### Shear modulus, Poisson's ratio and transverse speed of sound of crystals that contain carbon: calculated values

Below are calculated values of shear modulus, Poisson's ratio and transverse speed of sound for 12 crystals that contain carbon. All calculations used PBEsol in the unnamed code.

```
crystal  structure  shear modulus (GPa)  Poisson's ratio  transverse speed of sound (km/s)
Ti4C3N       Pm-3m               207.94            0.201                             6.351
TiVC2       P4/mmm               217.40            0.205                             6.287
V4C3          Cmmm               173.82            0.228                             5.438
Si7C          Pmm2                67.45            0.237                             5.166
VWC2          Pmm2               203.27            0.254                             4.280
Ti7TaC4        R3m                71.93            0.295                             3.473
HfRuWC       P-6m2               120.59            0.303                             2.878
Ta4NbC5      P-6m2               137.90            0.304                             3.275
VWCS           R3m                89.23            0.318                             3.030
Zn2Ni6C      Fm-3m                86.91            0.320                             3.145
ZrNbRuC      P-6m2                87.15            0.326                             3.174
HfTiPC        P3m1                62.66            0.346                             2.762
```

The shear modulus is highest for TiVC2, at 217.40 GPa, and lowest for HfTiPC, at 62.66 GPa. Sorting by shear modulus shows a tendency: a higher shear modulus is usually paired with a lower Poisson's ratio. The tendency does not hold for Ta4NbC5 and Si7C. Although Ta4NbC5 has the higher shear modulus, 137.90 GPa against 67.45 GPa, its Poisson's ratio of 0.304 is higher than the 0.237 of Si7C. Averaged over the 4 crystals that contain vanadium, the shear modulus is 170.93 GPa. Over the remaining crystals it is 105.32 GPa.